# Point defects in crystals that contain silicon: distance to the site's neighbours and density of states near the Fermi level

For this exercise I calculated the distance to the site's neighbours and density of states near the Fermi level of 9 point defects in crystals that contain silicon with PBEsol, running VASP, and collected the results in the table below.

```
crystal,crystal structure,defect,mean distance to neighbours (Å),DOS within 0.4 eV of the Fermi level (states/eV per atom)
Fe3Si,Fm-3m,"Ge-doped, cell of 32 atoms",2.430,0.83
NiSi2,I4/mmm,"25% Au, −0.75% biaxial strain in the (001) plane",2.522,0.35
Si2GeC,P3m1,"Ga-doped, cell of 36 atoms",2.183,0.19
Ti3MoSi4,Pm,6.25% Sn,2.686,0.61
TaW3Si8,Cmmm,"Sn-doped, cell of 36 atoms",2.712,0.24
CoPdSi4,P4/mmm,"Fe-doped, cell of 24 atoms",2.336,0.30
WSi2,I4/mmm,"25% Sn, +2% biaxial strain in the (001) plane",2.726,0.18
LaIrSi3,I4mm,"Ge-doped, cell of 25 atoms",2.608,0.32
CoNiSi2,Pmn2_1,25% Zn,2.518,0.34
```

The largest distance to the site's neighbours in the table belongs to WSi2 with 25% Sn (2.726 Å), the smallest to Ga-doped Si2GeC (2.183 Å). I find no clear connection between density of states near the Fermi level and distance to the site's neighbours among these crystals.